For 9 crystals of space group R-3m we compute the volume per atom, density of states near the Fermi level and density with PBE, using VASP 6.6.1, and collect the results in the table below.

| crystal | volume per atom (Å³) | DOS within 0.2 eV of the Fermi level (states/eV per atom) | density (g/cm³) |
|---|---|---|---|
| Hf2Ti3N5 | 10.489 | 0.396 | 9.03 |
| ZrHf2Ti2N5 | 10.975 | 0.397 | 9.29 |
| Mn3Ni3Ge2 | 11.834 | 0.897 | 8.53 |
| Ni4CuPdSn2 | 13.844 | 0.600 | 9.63 |
| Zn6GaBi | 18.675 | 0.348 | 7.46 |
| Al4Sn | 19.280 | 0.440 | 3.90 |
| Ca2Zn3Si | 19.652 | 0.476 | 4.29 |
| In2TeS | 26.925 | 0.521 | 6.00 |
| AlInBi2 | 29.270 | 0.615 | 7.94 |

The table shows a general tendency for the volume per atom to drop as the density grows. Compare AlInBi2 with Al4Sn. The density of AlInBi2 is higher (7.94 g/cm³ against 3.90 g/cm³), while its volume per atom is larger (29.270 Å³ against 19.280 Å³). AlInBi2 is denser than Al4Sn even though its volume per atom is larger. The reason lies in its heavier atoms: the mean atomic mass is 140 u for AlInBi2 against 45 u for Al4Sn, and density is mean atomic mass divided by volume per atom. A comparison of Ni4CuPdSn2 with Hf2Ti3N5 gives one more exception. The density is higher for Ni4CuPdSn2 (9.63 g/cm³) than for Hf2Ti3N5 (9.03 g/cm³), but the volume per atom is larger for Ni4CuPdSn2 (13.844 Å³) than for Hf2Ti3N5 (10.489 Å³). The larger volume per atom of Ni4CuPdSn2 would by itself make it less dense than Hf2Ti3N5. Its heavier atoms reverse this: they average 80 u, while those of Hf2Ti3N5 average 57 u.